**Results for crystals that contain fluorine: elastic constant C11 and transverse speed of sound**

We calculate elastic constant C11 and transverse speed of sound for 11 crystals that contain fluorine with PBEsol, using VASP, and list them below.

| crystal | C11 (GPa) | transverse speed of sound (km/s) |
|---|---|---|
| Sr2Cu2SeSF2 (P4mm) | 139 | 2.5 |
| NbSeF2 (P4/mmm) | 247 | 3.1 |
| Ca3AsF3 (Pm-3m) | 110 | 3.4 |
| Cs2ScAgF6 (Fm-3m) | 66 | 1.7 |
| BaAgSF (P4/nmm) | 111 | 2.2 |
| LaOF (R-3m) | 196 | 2.9 |
| Cs2Cd2Br3F3 (R-3m) | 72 | 1.9 |
| KClF2 (R-3m) | 25 | 1.6 |
| K2AlF5 (P4/mmm) | 51 | 2.5 |
| Cs2InAgF6 (Fm-3m) | 68 | 1.6 |
| BaTiF6 (R-3m) | 99 | 2.4 |

Sorting by elastic constant C11 roughly sorts by transverse speed of sound too: the higher the elastic constant C11, the higher the transverse speed of sound, on the whole. Not every pair follows the rule. The elastic constant C11 of Cs2Cd2Br3F3 is higher than that of K2AlF5, 72 GPa against 51 GPa, yet its transverse speed of sound, 1.9 km/s, is lower than that of K2AlF5, 2.5 km/s. A further exception involves Sr2Cu2SeSF2 and Ca3AsF3. Of the two, Sr2Cu2SeSF2 has the higher elastic constant C11 (139 GPa versus 110 GPa) and yet the lower transverse speed of sound (2.5 km/s versus 3.4 km/s). With almost equal elastic constants C11 (110 GPa and 111 GPa), Ca3AsF3 and BaAgSF still differ clearly in transverse speed of sound: 3.4 km/s against 2.2 km/s.